**Crystals that contain rhodium: c-axis Drude plasma energy, c-axis phonon-limited resistivity at 300 K and formation energy**

Below are 7 crystals that contain rhodium with their c-axis Drude plasma energy, c-axis phonon-limited resistivity at 300 K and formation energy. The values come from r2SCAN calculations in the unnamed plane-wave code.

\begin{tabular}{lrrr}
\hline
crystal & c-axis Drude plasma energy (eV) & c-axis phonon-limited resistivity at 300 K (μΩ cm) & formation energy (eV/atom) \\
\hline
Ti3Rh2Mo (P4/mmm) & 3.1 & 44 & -0.655 \\
AlRh2W (P4/mmm) & 5.3 & 6 & -0.644 \\
In3Rh2 (P-3m1) & 5.1 & 19 & -0.460 \\
Rh5Mo (P-62m) & 6.3 & 13 & -0.170 \\
PtRh3 (I4/mmm) & 8.6 & 7 & -0.023 \\
RhRu3 (P-6m2) & 6.3 & 11 & -0.009 \\
Cu2Rh (CdI2 type) & 6.3 & 8 & 0.041 \\
\hline
\end{tabular}

At 0.041 eV/atom, the formation energy of Cu2Rh is the highest in the table. That of Ti3Rh2Mo, -0.655 eV/atom, is the lowest. There is a general tendency for the c-axis Drude plasma energy to increase with the formation energy. Compare Cu2Rh with PtRh3: the formation energy is 0.041 eV/atom and -0.023 eV/atom respectively, so Cu2Rh has the higher formation energy, yet its c-axis Drude plasma energy is lower (6.3 eV against 8.6 eV).